## Computed lattice parameter a, density and lattice parameter b for crystals of space group Pmmm

The table that follows gathers 8 crystals of space group Pmmm together with their lattice parameter a, density and lattice parameter b. The values are not measured but calculated, with SG4 as implemented in VASP. The column of mean atomic masses stands apart from the others: its values follow from the composition alone.

| crystal | a (Å) | density (g/cm³) | b (Å) | mean atomic mass (u) |
|---|---|---|---|---|
| Al3Ag | 2.8120 | 4.8 | 4.0256 | 47.20 |
| Al3Ni | 2.7693 | 4.2 | 3.6095 | 34.91 |
| CuAgAuSn | 4.0380 | 12.0 | 4.0529 | 121.77 |
| TiAl3 | 2.9657 | 3.3 | 3.9131 | 32.20 |
| AlCuPd2 | 3.3996 | 9.3 | 3.9990 | 75.84 |
| TaNbW2 | 3.2074 | 16.1 | 4.5288 | 160.38 |
| CuAgPdSn | 3.7625 | 10.4 | 4.0343 | 99.14 |
| CoCuAgSn | 3.5052 | 10.0 | 3.9376 | 87.26 |

The largest lattice parameter b in the table belongs to TaNbW2 and the smallest to Al3Ni. There is a tendency, though not a strict one, for the density to increase with the lattice parameter b. I note an exception in Al3Ag and CoCuAgSn. Although Al3Ag has a larger lattice parameter b (4.0256 Å) than CoCuAgSn (3.9376 Å), its density of 4.8 g/cm³ is lower than the 10.0 g/cm³ found for CoCuAgSn.